**Calculated change in volume per atom, distance to the site's neighbours and substitution energy: sulfur-doped crystals**

9 sulfur-doped crystals, change in volume per atom, distance to the site's neighbours and substitution energy. All values calculated with r2SCAN+D4 in the unnamed plane-wave code.

```
crystal	crystal structure	defect	change in volume (%)	mean distance to neighbours (Å)	substitution energy (eV)
ZnAl2O4	spinel	S-doped, cell of 28 atoms	4.628	2.2179	4.9
Ca3SiO	Imma	S-doped, cell of 30 atoms	5.788	2.5889	3.4
Al2CuAgTe4	I-4	S-doped, cell of 32 atoms	-2.309	2.3836	-0.8
Cu3PSe4	Pmn2_1	S-doped, cell of 32 atoms	-1.059	2.2348	-0.4
Sb2TeSe	P3m1	S-doped, cell of 48 atoms	-0.270	2.7071	0.0
SiC	R3m	S-doped, cell of 70 atoms	1.464	2.2021	4.1
Ca2Ga2O5	Ima2	S-doped, cell of 36 atoms	4.372	2.2435	4.1
B3PC6N2	P1	S-doped, cell of 48 atoms	3.193	1.8257	4.5
Sr5TeSe4	I4/m	S-doped, cell of 40 atoms	-0.517	3.0997	-0.2
```

The substitution energy of S-doped ZnAl2O4, 4.9 eV, is the highest in the table. That of S-doped Al2CuAgTe4, -0.8 eV, is the lowest. Crystals with a larger change in volume per atom mostly have a higher substitution energy as well. Compare S-doped Ca3SiO and S-doped B3PC6N2: change in volume per atom 5.788 % against 3.193 %, substitution energy 3.4 eV against 4.5 eV. Here the larger change in volume per atom comes with a substitution energy that is lower. Crystals that contain tellurium (3 of them) average -0.3 eV in substitution energy. The remaining crystals average 3.4 eV. The defects are neutral. Energies refer to atoms exchanged with the pure elements.